For 19 antimony-doped crystals we calculated the change in volume per atom and distance to the site's neighbours with PET-OMat-S, using UPET. The results are collected in the table below.

| crystal | crystal structure | defect | change in volume (%) | mean distance to neighbours (Å) |
|---|---|---|---|---|
| ZrHfS4 | P2_1/m | Sb-doped, cell of 24 atoms | 1.84 | 2.74 |
| Mg2SeS | P3m1 | Sb-doped, cell of 36 atoms | 1.83 | 2.71 |
| Zn2CdHgS4 | R3m | Sb-doped, cell of 32 atoms | 2.19 | 2.66 |
| Al5In3P8 | Cm | Sb-doped, cell of 32 atoms | 2.32 | 2.64 |
| ZnAg2SiTe4 | I-4 | Sb-doped, cell of 40 atoms | -0.10 | 2.66 |
| Mg3ZnSe4 | Cmmm | Sb-doped, cell of 32 atoms | 2.06 | 2.84 |
| BeS | zinc blende | Sb-doped, cell of 54 atoms | 1.95 | 2.32 |
| HfSn3S8 | R-3m | Sb-doped, cell of 48 atoms | 1.83 | 2.91 |
| MgZnGe2O6 | R3 | Sb-doped, cell of 40 atoms | 1.71 | 2.01 |
| SiGe | P3m1 | Sb-doped, cell of 48 atoms | 1.42 | 2.66 |
| Ag5Pb2O6 | P-31m | Sb-doped, cell of 26 atoms | -0.29 | 2.04 |
| Cd4HgTe5 | R3m | Sb-doped, cell of 30 atoms | 1.94 | 3.02 |
| ZnHgTeS | R3m | Sb-doped, cell of 28 atoms | 0.14 | 2.63 |
| ZnHgSeS | P3m1 | Sb-doped, cell of 36 atoms | 1.43 | 2.62 |
| Ti5SiN8 | I-4 | Sb-doped, cell of 28 atoms | 2.30 | 2.00 |
| CdSe | wurtzite | Sb-doped, cell of 36 atoms | 1.48 | 2.81 |
| Ge2SnN4 | P2_1/m | Sb-doped, cell of 42 atoms | 1.62 | 2.00 |
| Si5GeN8 | I-4 | Sb-doped, cell of 28 atoms | 4.44 | 2.08 |
| HfTiO4 | Pmn2_1 | Sb-doped, cell of 24 atoms | 1.69 | 2.06 |

- No clear relationship between the distance to the site's neighbours and the change in volume per atom is apparent in this table.
- The largest change in volume per atom in the table is that of Sb-doped Si5GeN8 (4.44 %), and the smallest is that of Sb-doped Ag5Pb2O6 (-0.29 %).
- With distances to the site's neighbours of 2.04 Å and 2.08 Å, Sb-doped Ag5Pb2O6 and Sb-doped Si5GeN8 are nearly matched, but the change in volume per atom of Sb-doped Ag5Pb2O6 is -0.29 % and that of Sb-doped Si5GeN8 is 4.44 %.
- Separating the table into the 3 crystals that contain nitrogen and the others gives mean changes in volume per atom of 2.79 % and 1.47 % respectively.